## Maximum atomic spin moments across crystals that contain hafnium

Here are maximum atomic spin moments for 15 crystals that contain hafnium. None of these are measured. They were calculated with HSE06 in VASP 6.6.1. Geometry: relaxed with r2SCAN before the calculations shown here. Unlike the other columns, the mean atomic mass is not computed. The formula gives it.

| crystal | structure | mean atomic mass (u) | max. spin moment of an atom (μB) |
|---|---|---|---|
| HfTi2VO8 | P-4m2 | 37.76 | 1.004 |
| HfTi2VO8 | Imm2 | 37.76 | 0.987 |
| HfTiV2O8 | Pm | 38.02 | 1.037 |
| HfTi2NbO8 | Imm2 | 41.26 | 0.454 |
| HfTi2MoO8 | Imm2 | 41.51 | 1.673 |
| HfTi2TaO8 | Imm2 | 48.60 | 0.759 |
| Hf2TiVO8 | Pmm2 | 48.65 | 0.992 |
| HfVO4 | P-42_1m | 48.90 | 0.996 |
| Sr2HfRuO6 | C2/m | 55.08 | 1.573 |
| HfTiTaO6 | Imm2 | 55.92 | 0.930 |
| HfNiO3 | R3c | 57.04 | 1.689 |
| HfTa2VO8 | C222 | 59.94 | 2.572 |
| HfCrN2 | P-3m1 | 64.62 | 2.514 |
| Hf3CrN4 | P4/mmm | 80.44 | 3.203 |
| Hf4CrN5 | I4/m | 83.60 | 3.229 |

The maximum atomic spin moment ranges from 0.454 μB for HfTi2NbO8 to 3.229 μB for Hf4CrN5. Compare mean atomic mass and maximum atomic spin moment. In most cases, the crystal with the higher mean atomic mass also has the larger maximum atomic spin moment. The tendency does not hold for HfTiTaO6 and HfTiV2O8. The mean atomic mass is 55.92 u for HfTiTaO6 and 38.02 u for HfTiV2O8. The maximum atomic spin moment is 0.930 μB for HfTiTaO6 and 1.037 μB for HfTiV2O8, so smaller for HfTiTaO6. Now a series with one element going down a group: HfTi2VO8 (Imm2) 0.987 μB, HfTi2NbO8 0.454 μB, HfTi2TaO8 0.759 μB. The maximum atomic spin moment does not change in one direction. 12 crystals here contain oxygen. Their mean maximum atomic spin moment is 1.222 μB. For the others, it is 2.982 μB.